For 9 crystals that contain aluminium, the minimum direct gap and mean nearest-neighbour distance were calculated with PBEsol, using CP2K. The results are collected in the table that follows. The mean atomic mass in the table is not a result of the calculations. It follows directly from the chemical formula.

```
crystal     structure  mean atomic mass (u)  minimum direct gap (eV)  mean nearest-neighbour distance (Å)
AlBN2           P-4m2                    16                    2.906                               1.6981
Al2GaInO6          R3                    33                    3.105                               1.9191
LaAl2InO6         R32                    40                    1.851                               1.9807
TaAlO4           C2/m                    45                    4.521                               1.8633
AlGa2InP4         R3m                    51                    1.125                               2.3892
AlAs             Pa-3                    51                    0.279                               2.4464
AlGa4As2P3        R3m                    55                    0.904                               2.3871
Al2GaAs3        I-4m2                    58                    1.073                               2.4775
Al5GaSb6         P3m1                    78                    0.520                               2.6900
```

The mean nearest-neighbour distance ranges from 1.6981 Å for AlBN2 to 2.6900 Å for Al5GaSb6. Broadly speaking, mean atomic mass and mean nearest-neighbour distance increase together in this table. The tendency does not hold everywhere. For AlGa4As2P3, the mean atomic mass is 55 u, above the 51 u of AlAs, but the mean nearest-neighbour distance of AlGa4As2P3, 2.3871 Å, is smaller than that of AlAs, 2.4464 Å.